Exercise: mean nearest-neighbour distance and density of states near the Fermi level for a set of films with (001) faces

The mean nearest-neighbour distance and density of states near the Fermi level of 7 films with (001) faces appear in the table that follows. They come from calculations with LDA, carried out in GPAW.

| crystal | crystal structure | film | mean nearest-neighbour distance (Å) | DOS within 0.2 eV of the Fermi level (states/eV per atom) |
|---|---|---|---|---|
| Be3Cu(001) | C2/m | 6.4 Å | 2.14 | 0.15 |
| Y(001) | – | 10 Å, Y at the surface | 3.36 | 1.88 |
| YSc(001) | – | 10 Å, Sc at the surface | 3.22 | 2.39 |
| RhRu2(001) | C2/c | 6.4 Å | 2.56 | 1.44 |
| MnSe(001) | rock salt | 10.2 Å | 2.49 | 0.83 |
| TiN(001) | rock salt | 8.3 Å | 2.02 | 0.52 |
| AuSn2(001) | I4/mmm | 12.9 Å | 2.95 | 0.38 |

No crystal in the table exceeds the density of states near the Fermi level of YSc(001), which is 2.39 states/eV per atom, and none falls below that of Be3Cu(001), which is 0.15 states/eV per atom. Crystals with a larger mean nearest-neighbour distance tend, on the whole, to have a higher density of states near the Fermi level as well. Compare AuSn2(001) with MnSe(001). The mean nearest-neighbour distance of AuSn2(001) is larger (2.95 Å against 2.49 Å), while its density of states near the Fermi level is lower (0.38 states/eV per atom against 0.83 states/eV per atom).